We calculated the mean nearest-neighbour distance and density of states near the Fermi level of 8 crystals of space group R-3m with PBE, using GPAW. The results are collected in the table. The mean atomic mass was not a result of the calculations. It follows from the formula.

| crystal | mean atomic mass (u) | mean nearest-neighbour distance (Å) | DOS within 0.2 eV of the Fermi level (states/eV per atom) |
|---|---|---|---|
| AgPt | 151.48 | 2.820 | 0.418 |
| Ni3O2 | 41.62 | 1.790 | 0.962 |
| Ti2NbAlRu4 | 77.49 | 2.637 | 0.183 |
| FeRu | 78.46 | 2.609 | 1.217 |
| NiCu5 | 62.74 | 2.383 | 0.516 |
| Lu2Al3Fe | 81.12 | 2.803 | 0.786 |
| Cu5Ir | 84.99 | 2.437 | 0.629 |
| Ga5Bi | 92.93 | 2.796 | 0.416 |

The mean nearest-neighbour distance was largest for AgPt (2.820 Å) and smallest for Ni3O2 (1.790 Å). There was a general trend in the table for the mean atomic mass to be higher when the mean nearest-neighbour distance was larger. The trend did not hold for Ti2NbAlRu4 and Cu5Ir: Ti2NbAlRu4 had the larger mean nearest-neighbour distance (2.637 Å, against 2.437 Å for Cu5Ir), but its mean atomic mass, 77.49 u, was lower than that of Cu5Ir, 84.99 u. Although their mean nearest-neighbour distances were close, 2.820 Å for AgPt and 2.796 Å for Ga5Bi, the mean atomic mass differed clearly: 151.48 u against 92.93 u.